Below are 6 crystals of four elements with their band gap and effective hole mass, each calculated with PBE using the unnamed plane-wave code.

| crystal | structure | band gap (eV) | hole mass (mₑ) |
|---|---|---|---|
| Al3Ga2CuO8 | P1 | 0.4 | 5.686 |
| YScNb2O8 | P2 | 3.6 | 2.170 |
| KZr2BiO6 | C2/m | 3.0 | 0.718 |
| ZnPbTeSe | R3m | 0.9 | 0.600 |
| HgSnPb4Se6 | P-3m1 | 0.3 | 0.261 |
| MgZnCdTe3 | P3m1 | 1.0 | 0.228 |

No clear pattern connects the band gaps in this table with the effective hole masses. At 3.6 eV, the band gap of YScNb2O8 is the largest in the table. The smallest band gap belongs to HgSnPb4Se6, with 0.3 eV.